Using LDA as implemented in VASP 6.6.1, the Young's modulus, density of states near the Fermi level and bulk modulus of 16 crystals that contain aluminium were calculated. The results are shown below. The mean atomic mass is taken from the formula of each crystal, not from the calculations.

| crystal | structure | Young's modulus (GPa) | DOS within 0.2 eV of the Fermi level (states/eV per atom) | bulk modulus (GPa) | mean atomic mass (u) |
|---|---|---|---|---|---|
| AlB2 | P6/mmm | 354 | 0.121 | 199.67 | 16.20 |
| Al2CoIr | P4/mmm | 324 | 0.353 | 232.13 | 76.28 |
| AlCuIr2 | P4/mmm | 294 | 0.926 | 272.47 | 118.74 |
| AlRu2Mo | Heusler | 273 | 0.874 | 284.07 | 81.27 |
| Al5AgWMo | P4/mmm | 240 | 0.182 | 161.00 | 65.32 |
| Al3NiPd | P3m1 | 206 | 0.245 | 149.09 | 49.21 |
| TiAlNi2 | Heusler | 196 | 0.846 | 194.43 | 48.06 |
| AlNiWMo | F-43m | 183 | 0.832 | 239.86 | 91.37 |
| YAl3 | Cu3Au type | 161 | 0.296 | 84.69 | 42.46 |
| Al2PN | P-4m2 | 158 | 0.102 | 129.54 | 24.74 |
| Al3Rh | Cu3Au type | 144 | 0.303 | 154.85 | 45.96 |
| LiAlGe | half-Heusler | 127 | 0.030 | 63.48 | 35.52 |
| Al2AuPd | Heusler | 104 | 0.207 | 167.90 | 89.34 |
| Al2Cd | CdI2 type | 43 | 0.339 | 76.99 | 55.46 |
| AlCuAg | half-Heusler | 30 | 0.371 | 110.43 | 66.13 |
| AlCuAu | half-Heusler | 11 | 0.353 | 131.24 | 95.83 |

At 284.07 GPa, the bulk modulus of AlRu2Mo is the highest listed here. The lowest value, 63.48 GPa, is that of LiAlGe. Crystals with a higher Young's modulus mostly also have a higher bulk modulus. For YAl3 (Young's modulus 161 GPa, bulk modulus 84.69 GPa) and Al2AuPd (Young's modulus 104 GPa, bulk modulus 167.90 GPa), the tendency fails: the higher Young's modulus belongs to YAl3, yet its bulk modulus is lower. Averaged over the 3 crystals that contain molybdenum, the bulk modulus is 228.31 GPa, compared with 151.30 GPa for the rest.